For 19 sheets that contain chlorine, we calculated the band gap and mean nearest-neighbour distance using PBE as implemented in Quantum ESPRESSO 7.5, and the results are collected here.

| crystal | band gap (eV) | mean nearest-neighbour distance (Å) |
|---|---|---|
| WNCl | 0.0 | 2.20 |
| LiAlCl4 | 4.6 | 2.36 |
| Hf2BrN2Cl | 2.2 | 2.37 |
| Y4ClF3 | 0.0 | 2.37 |
| Zr2BrN2Cl | 1.8 | 2.38 |
| VCl3 | 0.0 | 2.39 |
| LiGaCl4 | 3.3 | 2.40 |
| Cr2ICl5 | 1.4 | 2.40 |
| Y2ClF | 0.0 | 2.44 |
| ZrTiP2Cl2 | 0.0 | 2.52 |
| TaInPCl | 0.0 | 2.53 |
| LiInCl4 | 3.4 | 2.54 |
| HgCl2 | 2.5 | 2.55 |
| Tl2Pt4Bi3Cl3 | 1.3 | 2.67 |
| YInTe2Cl2 | 1.9 | 2.68 |
| CaCdCl4 | 4.0 | 2.70 |
| YCl | 0.0 | 2.78 |
| InCl | 2.8 | 2.86 |
| Bi2I3Br2Cl | 2.7 | 2.92 |

On average, the band gap is 3.8 eV for the 3 crystals that contain lithium and 1.3 eV for the others. We find no clear connection between the band gap and the mean nearest-neighbour distance in this set.